Below you will find 13 crystals that contain scandium with their bulk modulus, Young's modulus and volume per atom, all of them computed with MACE-MPA-0 in MACE.

```
crystal             bulk modulus (GPa)  Young's modulus (GPa)  volume per atom (Å³)
ScSn3As4 (Pm-3m)                  72.8                     90                  23.4
ScNbB4 (Pmmm)                    244.1                    473                   9.6
ScAlO3 (Cc)                       92.4                    113                  14.9
Sc3InB (Pm-3m)                    68.8                    123                  20.1
KScHf2O6 (C2/m)                   92.7                    114                  16.2
Ba2ScNbO6 (Fm-3m)                144.9                    216                  14.4
Sc3AlGa2N6 (C2/m)                177.3                    269                  10.7
Sc2ZrAs2Se2 (Pmmm)                75.8                    115                  22.6
Sc2O3 (P-3m1)                    168.6                    119                  11.3
YSc3AlGaN6 (C2)                  114.3                    141                  11.4
Sc3ZrGaIn (P3m1)                  71.1                    102                  21.8
Sc3GaIn2N6 (C2/m)                179.9                    275                  11.8
Sc2ZnO4 (spinel)                 157.8                    183                  12.2
```

On the whole, the Young's modulus tends to be higher where the bulk modulus is higher. Compare ScAlO3 and Sc3InB: the bulk modulus is higher for ScAlO3 (92.4 GPa, against 68.8 GPa), but the Young's modulus is lower (113 GPa, against 123 GPa). The same happens with Sc2O3 and Ba2ScNbO6. Although Sc2O3 has a higher bulk modulus than Ba2ScNbO6 (168.6 GPa versus 144.9 GPa), it has a Young's modulus of 119 GPa, which is lower than the 216 GPa found for Ba2ScNbO6.